Volume per atom and density of crystals that contain aluminium

The volume per atom and density given here for 14 crystals that contain aluminium were obtained by calculation, using PET-MAD-S 1.6 as implemented in UPET 0.3.1. Unlike the other columns, the mean atomic mass was not calculated but taken from the formula of each crystal.

| crystal | volume per atom (Å³) | mean atomic mass (u) | density (g/cm³) |
|---|---|---|---|
| LaAlS3 (R-3c) | 20.52 | 52.41 | 4.2 |
| AlIn3Pt2 (Cmmm) | 20.79 | 126.93 | 10.1 |
| Al2InSb2As (P3m1) | 28.95 | 81.20 | 4.7 |
| AlGaCu (Fmmm) | 14.69 | 53.42 | 6.0 |
| Al6MoO12 (R-3) | 9.05 | 23.68 | 4.3 |
| AlIn3SbAs3 (Amm2) | 28.58 | 89.75 | 5.2 |
| Al2GaN3 (Pm) | 10.75 | 27.62 | 4.3 |
| AlN (P4_2/mnm) | 10.82 | 20.49 | 3.1 |
| Y2AlSi2 (Immm) | 20.29 | 52.19 | 4.3 |
| Al5As3P2 (Imm2) | 21.93 | 42.16 | 3.2 |
| YAlIn2N4 (R3m) | 11.97 | 50.19 | 7.0 |
| Al6Sb5As (Pm) | 28.38 | 70.47 | 4.1 |
| Al2Ru (I4/mmm) | 13.76 | 51.68 | 6.2 |
| AlPb (P4/mmm) | 24.29 | 117.09 | 8.0 |

The volume per atom ranges from 9.05 Å³ for Al6MoO12 to 28.95 Å³ for Al2InSb2As. As a general tendency, the mean atomic mass is higher where the volume per atom is larger. Compare Al5As3P2 with AlGaCu. Although Al5As3P2 has the larger volume per atom (21.93 Å³, against 14.69 Å³ for AlGaCu), its mean atomic mass of 42.16 u is lower than the 53.42 u of AlGaCu. With a volume per atom of 20.52 Å³ for LaAlS3 and 20.79 Å³ for AlIn3Pt2, the two are close in this respect. Their mean atomic mass, however, differs clearly, at 52.41 u against 126.93 u.

Whether each of these crystals can be made is not something these calculations can show. Some exist only on paper.